Here we have 7 point defects in crystals that contain rhodium, and the table gives their maximum shift of a host atom and density of states near the Fermi level as we calculate them with PBEsol in VASP 6.6.1.

```
crystal,crystal structure,defect,max. shift of a host atom (Å),DOS within 0.4 eV of the Fermi level (states/eV per atom)
LiRh,WC type,"Li interstitial, cell of 37 atoms",0.4,0.634
Rh,fcc,"Rh interstitial, cell of 28 atoms",0.4,1.267
CaRh2,cubic Laves,"N interstitial, cell of 25 atoms",0.4,0.907
Al3CoNiRh,Immm,"Co-on-Rh antisite, cell of 24 atoms",0.1,0.537
TiRh3,Cu3Au type,"Ti vacancy, cell of 31 atoms",0.0,0.968
Rh2Bi,antifluorite,"Bi vacancy, cell of 23 atoms",1.0,0.773
PtRh,R-3m,"O interstitial, cell of 33 atoms",0.2,1.484
```

The maximum shift of a host atom runs from 0.0 Å for the Ti vacancy in TiRh3 up to 1.0 Å for the Bi vacancy in Rh2Bi. If we plot density of states near the Fermi level against maximum shift of a host atom for these crystals, we get no clear pattern.